Calculated distance to the site's neighbours, change in volume per atom and density of states near the Fermi level of point defects in crystals that contain tin

The table below lists the distance to the site's neighbours, change in volume per atom and density of states near the Fermi level of 15 point defects in crystals that contain tin, all calculated with r2SCAN in GPAW 26.7.0.

| crystal | crystal structure | defect | mean distance to neighbours (Å) | change in volume (%) | DOS within 0.4 eV of the Fermi level (states/eV per atom) |
|---|---|---|---|---|---|
| GeSnPb2 | R3m | 25% Sb | 2.9794 | 3.540 | 0.22 |
| Ti2HgSn | Pmmm | 25% Bi | 3.0283 | 1.625 | 0.72 |
| CaSnPb2 | P4/mmm | 25% Sr | 3.4973 | 1.353 | 0.40 |
| Si5Ge3Sn3C5 | Pm | 20% B | 1.9199 | 1.330 | 0.09 |
| Cu3Sn | P6_3/mmc | 16.7% Pb | 2.8082 | 1.231 | 0.25 |
| Si4GeSn3 | P-43m | 16.7% Sb | 2.6344 | 0.552 | 0.24 |
| Ge5Sn | Imm2 | 20% As, +1.6% biaxial strain in the (100) plane | 2.6136 | 0.502 | 0.38 |
| MgCuSn | half-Heusler | Cd-doped, cell of 24 atoms | 2.6913 | 0.491 | 0.31 |
| Zr10AlGaSn6 | P-31m | 10% Hf | 3.0273 | -0.328 | 0.57 |
| MnAuSn | half-Heusler | 25% Zn | 2.7350 | -0.408 | 0.33 |
| Si2Sn | Cm | 12.5% P | 2.4088 | -0.828 | 0.14 |
| Si3Sn | Pmma | 25% Ga | 2.5479 | -2.837 | 0.06 |
| Pt2Sn3 | P6_3/mmc | 16.7% Ga | 2.9660 | -3.562 | 0.29 |
| AuSn | NiAs type | 25% Pd | 2.7884 | -4.900 | 0.44 |
| SiSn | I-4m2 | 16.7% B | 2.1366 | -6.798 | 0.19 |

Of all the crystals here, Ti2HgSn with 25% Bi has the highest density of states near the Fermi level (0.72 states/eV per atom), while Si3Sn with 25% Ga has the lowest (0.06 states/eV per atom). There is a general tendency in the table for the density of states near the Fermi level to increase as the distance to the site's neighbours increases.

Not every pair follows the trend. Compare GeSnPb2 with 25% Sb and Ge5Sn with 20% As: the distance to the site's neighbours is 2.9794 Å for GeSnPb2 with 25% Sb and 2.6136 Å for Ge5Sn with 20% As, while the density of states near the Fermi level is 0.22 states/eV per atom and 0.38 states/eV per atom, so here the density of states near the Fermi level is lower for the crystal whose distance to the site's neighbours is larger. For the 5 crystals in the table that contain silicon, the density of states near the Fermi level averages 0.14 states/eV per atom. The other crystals have a mean density of states near the Fermi level of 0.39 states/eV per atom.